This table gives the lattice parameter a and density of 9 crystals with the rock-salt structure. The values come from PBEsol calculations run in VASP. The column with the mean atomic mass comes from the formula alone.

```
crystal  mean atomic mass (u)   a (Å)  density (g/cm³)
TiB                     29.34  4.4901             4.30
AlCl                    31.22  5.9254             1.99
FeO                     35.92  4.2472             6.23
AlNi                    42.84  4.8023             5.14
AlCo                    42.96  4.7336             5.38
ScAs                    59.94  5.4179             5.01
TlF                    111.69  5.5177             8.83
TlCl                   119.91  6.3325             6.27
TlBr                   142.14  6.5605             6.69
```

The largest value of the lattice parameter a is 6.5605 Å, for TlBr. The smallest is 4.2472 Å, for FeO. As a rule, a larger lattice parameter a comes with a higher mean atomic mass. The trend is clear but not strict. AlCl and AlCo go against this tendency. AlCl has the larger lattice parameter a of the two (5.9254 Å against 4.7336 Å). Yet its mean atomic mass is lower (31.22 u against 42.96 u). Consider the series TlF 5.5177 Å, TlCl 6.3325 Å, TlBr 6.5605 Å. One element moves down its group, and the lattice parameter a rises at every step. For the 3 crystals that contain thallium, the lattice parameter a averages 6.1369 Å. For all others it averages 4.9361 Å.